The table below lists the volume per atom, formation energy and density of 9 crystals that contain silicon, all calculated with PBEsol in VASP.

```
crystal	structure	volume per atom (Å³)	formation energy (eV/atom)	density (g/cm³)
Ti7PdSi8	Pm	14.5	-0.75	4.77
SnSiO4	P6_3mc	22.4	-2.04	2.60
NbV2WSi4	Pmm2	14.0	-0.32	7.29
WSiC2	Pmn2_1	11.5	0.33	8.53
SrIn2Si2	P4mm	29.0	0.00	4.28
BeAg2SiS4	C2	18.8	-0.48	4.21
Si5Ge6Sn	P3m1	22.3	0.06	4.31
Ta4SiC3	P6_3/mmc	12.2	-0.63	13.35
Si5Pb3C4	P3m1	17.0	0.72	6.60
```

Compare the density with the volume per atom: where the first is higher, the second is usually smaller. A counterexample is found in SrIn2Si2 and SnSiO4: 4.28 g/cm³ against 2.60 g/cm³ in density, so SrIn2Si2 has the higher density, but 29.0 Å³ against 22.4 Å³ in volume per atom, so its volume per atom is larger.

The higher density of SrIn2Si2 comes from the mass of its atoms, not from tighter packing. Its mean atomic mass is 74.7 u, compared with 35.1 u for SnSiO4, and this outweighs its larger volume per atom. Because density is mean atomic mass over volume per atom, nothing more is needed to explain the result. Split the table into the 3 crystals that contain carbon and the rest. The mean density is 9.49 g/cm³ in the first group and 4.58 g/cm³ in the second. Compare SrIn2Si2 and BeAg2SiS4. The density hardly differs (4.28 g/cm³ against 4.21 g/cm³), while the volume per atom differs clearly (29.0 Å³ against 18.8 Å³). No crystal in the table exceeds Ta4SiC3 in density (13.35 g/cm³), and none falls below SnSiO4 (2.60 g/cm³).